**Table of maximum shift of a host atom, outward shift of the neighbours and defect formation energy for scandium vacancies**

Below are the maximum shift of a host atom, outward shift of the neighbours and defect formation energy of 11 scandium vacancies, all calculated with PBE using GPAW 26.7.0.

| crystal | crystal structure | defect | max. shift of a host atom (Å) | mean outward shift of neighbours (Å) | defect formation energy (eV) |
|---|---|---|---|---|---|
| NaScO2 | R-3m | Sc vacancy, cell of 27 atoms | 0.23 | 0.222 | 12.715 |
| ScAlN2 | P-4m2 | Sc vacancy, cell of 31 atoms | 0.24 | 0.178 | 8.587 |
| ScTaO4 | Cmmm | Sc vacancy, cell of 23 atoms | 0.51 | 0.132 | 13.887 |
| ScN | rock salt | Sc vacancy, cell of 31 atoms | 0.13 | 0.127 | 5.364 |
| Sc2MnSe4 | spinel | Sc vacancy, cell of 27 atoms | 0.11 | 0.069 | 6.024 |
| ScRh3B | Pm-3m | Sc vacancy, cell of 39 atoms | 0.03 | 0.033 | 5.618 |
| ScNbB2 | Pmc2_1 | Sc vacancy, cell of 31 atoms | 0.09 | 0.026 | 4.457 |
| ScGaS3 | – | Sc vacancy, sheet, cell of 34 atoms | 0.12 | 0.002 | 8.587 |
| Sc3Ga8Au3 | Immm | Sc vacancy (18-fold site), cell of 27 atoms | 0.08 | −0.013 | 1.721 |
| ScTaB4 | Pmmm | Sc vacancy, −1.5% biaxial strain in the (001) plane, cell of 23 atoms | 0.03 | −0.018 | 4.480 |
| LiScSn | half-Heusler | Sc vacancy, cell of 23 atoms | 0.86 | −0.863 | 0.649 |

The outward shift of the neighbours and the defect formation energy tend to move together in this set: crystals with a larger outward shift of the neighbours usually have a higher defect formation energy. Against this trend, the Sc vacancy in ScN has a defect formation energy of 5.364 eV, which is lower than the 8.587 eV of the Sc vacancy in ScGaS3, although its outward shift of the neighbours of 0.127 Å is larger than the 0.002 Å of the Sc vacancy in ScGaS3.